Calculated Fermi velocity and density of states near the Fermi level of crystals of space group R-3m

The table lists the Fermi velocity and density of states near the Fermi level of 8 crystals of space group R-3m, as calculated with PBE in CP2K 2026.2. Before these calculations, the structures were relaxed with LDA. The mean atomic mass was obtained from the formula, not from the calculations.

```
crystal  mean Fermi velocity (×10⁵ m/s)  DOS within 0.2 eV of the Fermi level (states/eV per atom)  mean atomic mass (u)
Fe2CO                             1.933                                                      0.864                    35
V2CO                              4.173                                                      0.498                    32
Mn2CO                             3.720                                                      0.373                    34
TaNbC2                            7.663                                                      0.327                    74
Nb2CN                             7.344                                                      0.312                    53
ZnCu3                            10.421                                                      0.276                    64
CdSnTe2                           6.822                                                      0.273                   122
HfTaC2                            7.776                                                      0.265                    96
```

Fe2CO shows the highest density of states near the Fermi level of the table and HfTaC2 the lowest. Where the mean atomic mass is higher, the density of states near the Fermi level is usually lower. One exception is given by Fe2CO and V2CO, with values of mean atomic mass of 35 u and 32 u and values of density of states near the Fermi level of 0.864 states/eV per atom and 0.498 states/eV per atom. Here the crystal with the higher mean atomic mass, Fe2CO, has the higher density of states near the Fermi level. A mean density of states near the Fermi level of 0.578 states/eV per atom is found for the 3 crystals that contain oxygen. For the others, the mean is 0.291 states/eV per atom.